This table gives calculated density and mean nearest-neighbour distance for 16 crystals of space group P-6m2. The calculations used LDA and were run in SIESTA. Values of the mean atomic mass come from the chemical formula alone and are not outputs of the calculations.

\begin{tabular}{lrrr}
\hline
crystal & mean atomic mass (u) & density (g/cm³) & mean nearest-neighbour distance (Å) \\
\hline
BAs & 42.87 & 4.0 & 1.95 \\
Cu3SeS2 & 55.62 & 5.4 & 2.24 \\
LiBiO2 & 61.98 & 6.6 & 2.27 \\
Mo2GeC & 69.14 & 9.1 & 2.29 \\
TaAlS4 & 56.03 & 5.4 & 2.42 \\
LiScS2 & 29.00 & 2.4 & 2.48 \\
TaWSe2S2 & 97.81 & 8.6 & 2.49 \\
TaAsCl & 97.11 & 8.6 & 2.59 \\
ScNbSe4 & 75.62 & 5.7 & 2.64 \\
Ru3Mo & 99.79 & 12.1 & 2.64 \\
ZnPbS2 & 84.17 & 5.6 & 2.65 \\
TaMoTe2Se2 & 115.01 & 8.5 & 2.66 \\
TaMo3Te8 & 124.13 & 8.3 & 2.73 \\
NbSbP2I2 & 88.40 & 6.3 & 2.75 \\
MgSnTe2 & 99.55 & 4.4 & 2.82 \\
Sn2SbCl & 98.66 & 5.7 & 3.06 \\
\hline
\end{tabular}

There is a general tendency for the mean atomic mass to be higher when the mean nearest-neighbour distance is larger. Against this tendency, the mean atomic mass of NbSbP2I2 is lower than that of Ru3Mo, 88.40 u as opposed to 99.79 u, even though NbSbP2I2 has the larger mean nearest-neighbour distance of the two (2.75 Å as opposed to 2.64 Å). In the case of LiScS2 and LiBiO2, too, the expected relation does not hold. The mean nearest-neighbour distance of LiScS2 is larger (2.48 Å versus 2.27 Å for LiBiO2), but the mean atomic mass of LiScS2 is lower (29.00 u versus 61.98 u).

Calculations with LDA generally give slightly smaller volumes than measurement, and hence slightly higher densities. From calculations alone, it cannot be told whether all of these crystals can be made, and a number of them exist only on paper.